### Calculated band gaps for crystals of space group Ibam

Using GPAW and the LDA method, we computed the band gaps for 8 crystals of space group Ibam, and the table gathers them in one place. The crystal structures used here had been relaxed beforehand with a different method, PBEsol. Only the mean atomic mass does not come from the calculations, since it is determined by the formula.

\begin{tabular}{lrr}
\hline
crystal & mean atomic mass (u) & band gap (eV) \\
\hline
InAg3S2 & 83.8 & 0.5 \\
CuAg3S2 & 75.2 & 0.7 \\
NaAg3S2 & 68.5 & 1.5 \\
LiAg3S2 & 65.8 & 1.4 \\
Na2CdSe2 & 63.3 & 1.1 \\
Na2ZnSe2 & 53.9 & 1.7 \\
Na2CdS2 & 44.5 & 1.6 \\
Na2ZnS2 & 35.1 & 2.3 \\
\hline
\end{tabular}

Of all the crystals in the table, Na2ZnS2 has the largest band gap, at 2.3 eV, and InAg3S2 has the smallest, at 0.5 eV. There is a general tendency in the table for a higher mean atomic mass to go along with a smaller band gap. One exception is NaAg3S2. Its mean atomic mass of 68.5 u is higher than the 63.3 u of Na2CdSe2, but its band gap, at 1.5 eV, is larger than that of Na2CdSe2, at 1.1 eV. On average, the band gap is 1.6 eV for the 5 crystals that contain sodium and 0.9 eV for the remaining ones. Band gaps calculated with LDA are usually smaller than measured ones.